Below are maximum atomic spin moments of 8 crystals that contain iridium. None of the values is measured. They were computed in VASP 6.6.1 with PBE. These calculations start from structures relaxed with PBEsol. Mean atomic mass is derived from the formula. It is not an output of the calculations.

```
crystal        structure  max. spin moment of an atom (μB)  mean atomic mass (u)
Al4Co2NiIr          Pmmm                             0.427                 59.59
Sr2IrS2O2         I4/mmm                             0.520                 66.23
Co6PdIr             Pmm2                             1.737                 81.53
AlCo2Ir             Immm                             1.578                 84.27
Fe2NiIr           P4/mmm                             2.726                 90.65
FeIrTeC           Pmn2_1                             1.508                 96.92
Mn2PdIr             C2/m                             3.119                102.13
Mg4CoNiIr10B4       P4/m                             1.768                109.01
```

The maximum atomic spin moment spans from 0.427 μB for Al4Co2NiIr to 3.119 μB for Mn2PdIr. The trend is positive. A larger maximum atomic spin moment usually comes with a higher mean atomic mass. Not every pair fits. For Co6PdIr, the maximum atomic spin moment is 1.737 μB, larger than the 1.508 μB of FeIrTeC. Its mean atomic mass of 81.53 u is lower than the 96.92 u of FeIrTeC.